Calculated with PBEsol in VASP, the minimum direct gap, elastic constant C33 and lattice parameter a of 10 crystals of space group I4/mmm that contain nitrogen are collected in the table below.

```
crystal    minimum direct gap (eV)  C33 (GPa)  a (Å)
Li2SiN2                        1.6        152  3.668
Zr2N2O                         1.9        274  3.991
GaIn2N3                        1.0        286  3.215
Y2InN3                         0.7        313  3.404
Al2InN3                        3.1        344  3.050
Mg2ZnN2                        0.4        364  3.125
Sc2GaN3                        0.4        366  3.126
Sc2AlInN4                      0.8        368  4.436
YSc2GaN4                       0.4        384  4.603
YSc2AlN4                       0.3        439  4.567
```

With 439 GPa, YSc2AlN4 has the highest elastic constant C33 listed, while Li2SiN2 has the lowest at 152 GPa. In most cases, the crystals whose minimum direct gap is larger have a lower elastic constant C33. One exception is Al2InN3: its minimum direct gap is larger than that of Li2SiN2 (3.1 eV against 1.6 eV), yet its elastic constant C33 is higher (344 GPa against 152 GPa).